**Computed surface energy, mean nearest-neighbour distance, density of states near the Fermi level and work function of selected films that contain copper**

The table lists the surface energy, mean nearest-neighbour distance, density of states near the Fermi level and work function of 9 films that contain copper, calculated with PBEsol in VASP.

| crystal | crystal structure | film | surface energy (J/m²) | mean nearest-neighbour distance (Å) | DOS within 0.2 eV of the Fermi level (states/eV per atom) | work function (eV) |
|---|---|---|---|---|---|---|
| YCu(110) | CsCl type | 9.7 Å | 1.176 | 2.801 | 0.8 | 3.26 |
| Ti2AlCu(001) | P2_1/m | 7.5 Å | 2.559 | 2.605 | 1.6 | 4.25 |
| TiAlCoCu(110) | P4mm | 5.9 Å | 1.859 | 2.428 | 0.6 | 4.28 |
| SrCuPbO3(100) | Imm2 | 7.0 Å | 0.606 | 2.060 | 0.1 | 2.63 |
| CuO(101) | P4_2/mmc | 7.6 Å | 0.765 | 1.856 | 0.7 | 5.44 |
| CoCu(10-10) | P-3m1 | 6.5 Å | 2.184 | 2.410 | 0.8 | 4.83 |
| Zr4CuAg(100) | C2/m | 22.7 Å | 2.321 | 2.850 | 1.0 | 3.87 |
| Cu2SeBr(11-20) | R3m | 7.7 Å | 0.311 | 2.298 | 0.5 | 5.32 |
| GdAl3Cu(100) | I4mm | 8.3 Å | 1.521 | 2.546 | 0.6 | 4.16 |

The mean nearest-neighbour distance is largest for Zr4CuAg(100), with 2.850 Å, and smallest for CuO(101), with 1.856 Å. A larger mean nearest-neighbour distance mostly goes with a higher surface energy. The tendency does not hold for YCu(110) compared with CoCu(10-10). With mean nearest-neighbour distance values of 2.801 Å and 2.410 Å, their surface energies are 1.176 J/m² and 2.184 J/m², so the surface energy of YCu(110) is lower.